**The density and volume per atom of crystals of space group P4/mmm**

This section turns to 16 crystals of space group P4/mmm, whose density and volume per atom were computed with PBEsol as implemented in VASP 6.6.1 and are listed in the table that follows. The column of mean atomic masses stands apart from the rest, as these values follow from the formula rather than from the calculations.

| crystal | mean atomic mass (u) | density (g/cm³) | volume per atom (Å³) |
|---|---|---|---|
| AuSn3 | 138.28 | 9.0 | 25.5 |
| Ba2NbSnSe6 | 96.01 | 5.7 | 28.1 |
| CoCu4Ru | 69.03 | 8.3 | 13.7 |
| Zn3CdTe3Se | 96.29 | 7.0 | 22.8 |
| LiBiS2 | 70.01 | 5.5 | 21.1 |
| BaCdF4 | 54.29 | 5.6 | 16.0 |
| Na5NiSN2 | 25.97 | 2.2 | 19.5 |
| Li6MgZn | 16.42 | 1.5 | 17.8 |
| Al3Rh | 45.96 | 5.1 | 14.9 |
| KSnI2Br | 98.30 | 3.8 | 42.8 |
| SnPb3Se4 | 132.02 | 7.9 | 27.9 |
| AlGaBi2 | 128.67 | 8.7 | 24.5 |
| Sr2CaPbO | 87.70 | 5.7 | 25.4 |
| Pt7Rh | 183.56 | 20.3 | 15.0 |
| Sr2FeNiO6 | 38.58 | 5.9 | 10.8 |
| MgZnSn2O4 | 48.89 | 6.1 | 13.3 |

The highest density in the table is found for Pt7Rh, namely 20.3 g/cm³, and the lowest for Li6MgZn, namely 1.5 g/cm³. There is a general tendency for the density to increase along with the mean atomic mass: a higher mean atomic mass usually goes together with a higher density.

The comparison between KSnI2Br and MgZnSn2O4 does not fit this picture. The mean atomic mass of KSnI2Br is 98.30 u, higher than the 48.89 u of MgZnSn2O4, but the density of KSnI2Br is lower, at 3.8 g/cm³ compared with 6.1 g/cm³. The atoms of KSnI2Br are heavier than those of MgZnSn2O4, yet KSnI2Br is the less dense of the two. The explanation lies in the volume per atom, which amounts to 42.8 Å³ in KSnI2Br as against 13.3 Å³ in MgZnSn2O4.

The calculations do not indicate whether every crystal listed here can be made, and some of them are so far known only on paper.